In the table that follows, each of 14 crystals that contain oxygen is listed with its formation energy and band gap, as calculated in the unnamed plane-wave code with HSE06.

| crystal | structure | formation energy (eV/atom) | band gap (eV) |
|---|---|---|---|
| Ca3GaO | Pm-3m | -1.388 | 0.00 |
| BaSrHf2O6 | Imm2 | -3.446 | 5.49 |
| NbBiO4 | I4_1/a | -2.109 | 4.12 |
| MgTiO3 | R3c | -3.079 | 5.18 |
| SrCaGe2O6 | P4/mmm | -2.258 | 2.44 |
| W3MoO12 | P4 | -2.047 | 1.56 |
| NbO2 | Pbca | -2.511 | 0.00 |
| SrHf2PbO6 | Imm2 | -3.008 | 4.66 |
| YCuO2 | R-3m | -2.541 | 3.93 |
| Ba4CdO5 | I4/m | -2.197 | 3.48 |
| TaV3O10 | P1 | -2.423 | 3.32 |
| Mg4ZnNi3O8 | P-6m2 | -2.044 | 2.78 |
| TiGeP2O | Cc | -0.771 | 1.38 |
| Cd5S4O | I-4m2 | -0.799 | 1.71 |

A similar formation energy does not guarantee a similar band gap. For NbO2 and YCuO2 the formation energy is -2.511 eV/atom and -2.541 eV/atom, but the band gap is 0.00 eV and 3.93 eV. If we order the crystals by formation energy, the band gap mostly decreases along the list, so a higher formation energy tends to come with a smaller band gap. A case that runs against it is Mg4ZnNi3O8, whose formation energy of -2.044 eV/atom exceeds the -2.511 eV/atom of NbO2, while its band gap of 2.78 eV is larger than the value for NbO2, 0.00 eV. The 3 crystals that contain strontium have a mean band gap of 4.20 eV, while the others average 2.50 eV. These results say nothing about whether each crystal can be made in practice, and a few of them exist so far only on paper.